# Formation energy, band gap, density and lattice parameter a of crystals of space group I-42m

For 11 crystals of space group I-42m, formation energy, band gap, density and lattice parameter a were computed at the vdW-DF-cx level with SIESTA, as listed below.

```
crystal     formation energy (eV/atom)  band gap (eV)  density (g/cm³)   a (Å)
ZnCu2PbSe4                     -0.2228           0.00             6.04  5.8676
K3TaO8                         -1.6785           2.99             3.88  6.8357
Cs3TaO8                        -1.7337           3.04             5.24  7.3928
K3NbO8                         -1.6697           2.73             3.10  6.8258
Mg2GaCuTe4                     -0.4666           0.89             4.68  6.2324
Rb3TaO8                        -1.6885           3.00             4.66  7.1041
Ca2GaCuTe4                     -0.6732           0.74             4.36  6.3332
Cu2ZnSnSe4                     -0.2884           0.00             5.48  5.7601
Zn2GaCuTe4                     -0.2280           0.67             5.75  6.0771
Cu2ZnSnS4                      -0.5937           0.00             4.58  5.4224
ZrZnCu2Se4                     -0.5402           0.81             5.32  5.7776
```

Crystals with a larger band gap mostly have a larger lattice parameter a as well. ZrZnCu2Se4 and Zn2GaCuTe4 go against this: ZrZnCu2Se4 has the larger band gap (0.81 eV against 0.67 eV), yet its lattice parameter a is smaller, 5.7776 Å against 6.0771 Å. The lattice parameter a is largest for Cs3TaO8 at 7.3928 Å and smallest for Cu2ZnSnS4 at 5.4224 Å.